# Point defects in crystals that contain oxygen: maximum atomic spin moment and gap between filled and empty levels

r2SCAN calculations in the unnamed plane-wave code supply the maximum atomic spin moment and gap between filled and empty levels for the 10 point defects in crystals that contain oxygen of this table. Relaxation of the crystal structures was done first, with LDA.

| crystal | crystal structure | defect | max. spin moment of an atom (μB) | gap between filled and empty levels (eV) |
|---|---|---|---|---|
| SiO2 | P3_121 | H interstitial, cell of 28 atoms | 0.08 | 1.641 |
| ZrO2 | P4_2/nmc | N-doped, cell of 24 atoms | 0.56 | 0.778 |
| HfMnO3 | R3c | Cu interstitial, cell of 41 atoms | 3.94 | 0.756 |
| ZrGeO4 | F222 | N-doped, +1.5% biaxial strain in the (110) plane, cell of 30 atoms | 0.52 | 0.700 |
| TiO2 | P4_2/mnm | Fe-doped, cell of 24 atoms | 3.04 | 0.161 |
| ZrTiO4 | I-4m2 | Sc-doped, −1% biaxial strain in the (001) plane, cell of 30 atoms | 0.21 | 0.139 |
| Ti2NbVO8 | Cm | Pb-doped, cell of 36 atoms | 1.18 | 0.000 |
| ScZnInO4 | R3m | Zn-on-In antisite, cell of 28 atoms | 0.12 | 0.000 |
| Ba3GeO5 | I4/mcm | Ba vacancy (10-fold site), cell of 35 atoms | 0.45 | 0.000 |
| Ta3NbO10 | Pm | Nb interstitial, cell of 29 atoms | 0.13 | 0.000 |

At 3.94 μB, the maximum atomic spin moment of the Cu interstitial in HfMnO3 is the largest in the table. That of the H interstitial in SiO2, at 0.08 μB, is the smallest. No clear link between the maximum atomic spin moment and the gap between filled and empty levels appears in these data.